This table lists the minimum direct gaps of 15 crystals that contain zirconium, calculated with MS2 in VASP. All geometries were relaxed with PBEsol first, and the values here were calculated on those. No calculation is needed for the mean atomic mass, since the formula fixes it.

\begin{tabular}{lrrr}
\hline
crystal & structure & minimum direct gap (eV) & mean atomic mass (u) \\
\hline
ZrTi3O8 & P-4m2 & 2.7 & 30.23 \\
ZrSiO4 & P2 & 5.1 & 30.55 \\
Ca2ZrTiO6 & P4mm & 3.5 & 31.52 \\
Zr3N2O3 & Cmcm & 3.3 & 43.71 \\
Zr2HfTiO8 & C222 & 3.4 & 44.73 \\
Sr2ZrO4 & I4/mmm & 3.7 & 47.21 \\
ZrTiSn2O6 & I4mm & 2.3 & 47.25 \\
BaSrZr2O6 & Imm2 & 3.9 & 50.34 \\
Zr2HfO6 & Immm & 3.9 & 50.77 \\
Ba2ZrTiO6 & P4mm & 2.8 & 50.97 \\
Ba2ZrTiO6 & P4/mmm & 2.7 & 50.97 \\
ZrHf2TiO8 & Pm & 3.5 & 52.01 \\
Sr2ZrHfO6 & P4/mmm & 4.1 & 54.09 \\
ZrHf3O8 & P1 & 4.2 & 62.89 \\
ZrSnPb2O6 & P4/mmm & 2.5 & 72.03 \\
\hline
\end{tabular}

For this set, the minimum direct gap and the mean atomic mass look largely unrelated. On average, the minimum direct gap is 3.0 eV for the 7 crystals that contain titanium and 3.8 eV for the rest.